Elastic constant C33 and Debye temperature for crystals of space group R3

18 crystals of space group R3, each with its elastic constant C33 and Debye temperature. The numbers come from my SevenNet-l3i5 calculations in SevenNet.

\begin{tabular}{lrr}
\hline
crystal & C33 (GPa) & elastic Debye temperature (K) \\
\hline
Mg3Al2S6 & 68 & 349.0 \\
Mg2GeSnSe6 & 72 & 200.8 \\
BaHfFe2O6 & 158 & 375.1 \\
Sc2AlN3 & 159 & 599.4 \\
MgHgGeSnO6 & 169 & 390.8 \\
GaIn2BiO6 & 177 & 365.1 \\
MgCdGeSnO6 & 189 & 462.8 \\
LiTa2AgO6 & 197 & 381.9 \\
Zn3TeO6 & 199 & 358.8 \\
ScIn3O6 & 206 & 445.3 \\
Si3Pb3N8 & 214 & 323.7 \\
ScGaIn2O6 & 228 & 477.5 \\
Ti3AlO6 & 261 & 583.2 \\
ScGa3O6 & 272 & 554.8 \\
Mg2GeSnO6 & 280 & 630.0 \\
LuAl3O6 & 304 & 637.7 \\
Zr3Si3N8 & 339 & 569.9 \\
ScAl3O6 & 346 & 838.7 \\
\hline
\end{tabular}

Crystals with a higher elastic constant C33 mostly have a higher Debye temperature too. Compare Si3Pb3N8 and Sc2AlN3. The elastic constant C33 of Si3Pb3N8 is higher (214 GPa against 159 GPa), but its Debye temperature, 323.7 K, is lower than that of Sc2AlN3, 599.4 K. A further case is Zn3TeO6 and MgHgGeSnO6. Zn3TeO6 has a higher elastic constant C33 than MgHgGeSnO6 (199 GPa vs. 169 GPa), while its Debye temperature is lower (358.8 K vs. 390.8 K). Along the group series ScAl3O6 346 GPa, ScGa3O6 272 GPa, ScIn3O6 206 GPa, the elastic constant C33 falls without a break. Crystals that contain magnesium (5 of them) show a mean elastic constant C33 of 156 GPa. The others show 235 GPa. Of all entries, ScAl3O6 has the highest elastic constant C33 (346 GPa) and Mg3Al2S6 the lowest (68 GPa). Whether each of these crystals can be made is open. Calculations of this kind do not answer it, and some crystals are purely theoretical.